## Crystals of space group R3m: computed density and mean nearest-neighbour distance

The table lists the density and mean nearest-neighbour distance of 14 crystals of space group R3m, which we calculate with PBEsol in VASP 6.6.1. We compute the mean atomic mass from the formula rather than from the simulations.

| crystal | mean atomic mass (u) | density (g/cm³) | mean nearest-neighbour distance (Å) |
|---|---|---|---|
| Mg2Cu3O5 | 31.92 | 4.65 | 1.9392 |
| TaSi4C5 | 35.33 | 5.28 | 1.9116 |
| Zr2Nb2VN5 | 48.92 | 7.68 | 2.1784 |
| Ti4Co7Si3Ge3 | 53.30 | 7.18 | 2.3741 |
| KTaO3 | 53.61 | 7.01 | 2.1592 |
| Al4Ga3As6N | 55.76 | 4.41 | 2.3399 |
| GeSnPCl | 64.44 | 4.73 | 2.7295 |
| Ga3Sb4As2P5 | 71.49 | 4.54 | 2.4993 |
| Al2Ga2In3As7 | 75.88 | 5.03 | 2.4975 |
| ZrHfSiN | 77.95 | 8.64 | 2.3653 |
| CaAg4SbP | 89.18 | 7.50 | 2.7171 |
| Ta2CoNiSi2 | 89.28 | 10.17 | 2.4091 |
| HgPbS2 | 117.98 | 7.40 | 2.5881 |
| CdHg3Te3Se | 146.99 | 7.38 | 2.7296 |

Sorting by mean atomic mass, we find that the mean nearest-neighbour distance mostly rises along with it. Ta2CoNiSi2 departs from this tendency. Its mean atomic mass is higher than that of GeSnPCl (89.28 u against 64.44 u), but its mean nearest-neighbour distance is smaller (2.4091 Å against 2.7295 Å). Among the crystals, CdHg3Te3Se reaches the largest mean nearest-neighbour distance with 2.7296 Å, while TaSi4C5 shows the smallest mean nearest-neighbour distance with 1.9116 Å.